**Results for crystals of space group Cm: bulk modulus and shear modulus**

Each of the 13 crystals of space group Cm in the table was calculated with PET-MAD-S 1.6 in UPET 0.3.1, and the table gives the resulting bulk modulus and shear modulus.

| crystal | bulk modulus (GPa) | shear modulus (GPa) |
|---|---|---|
| MgCd3Se2S2 | 53.9 | 16 |
| MgZn4Cd3Se3S5 | 60.7 | 22 |
| Al2CdSnSb4 | 45.7 | 21 |
| ScGa5N6 | 177.4 | 90 |
| HfTaW2N4 | 293.2 | 189 |
| MgZnO2 | 131.9 | 45 |
| TaSi3Ge3C | 94.5 | 25 |
| Ta3NbAs4P4 | 131.8 | 88 |
| GaIn5Sb3As3 | 49.1 | 24 |
| Mg6Te5Se | 37.3 | 14 |
| Sr2Pb2Bi3Cl3 | 26.6 | 8 |
| SrTaNb2C6 | 169.2 | 42 |
| WMoSi3Ge | 187.5 | 165 |

Of all the entries, HfTaW2N4 reaches the highest bulk modulus and Sr2Pb2Bi3Cl3 the lowest, with 293.2 GPa and 26.6 GPa respectively. Crystals with a higher shear modulus tend to have a higher bulk modulus as well, though not in every case. The tendency does not hold for Ta3NbAs4P4 and SrTaNb2C6. Although the shear modulus of Ta3NbAs4P4 is higher (88 GPa compared with 42 GPa), its bulk modulus of 131.8 GPa is lower than the 169.2 GPa of SrTaNb2C6. Of the crystals in the table, 4 contain tantalum. Their mean bulk modulus is 172.2 GPa, against 85.6 GPa for the others.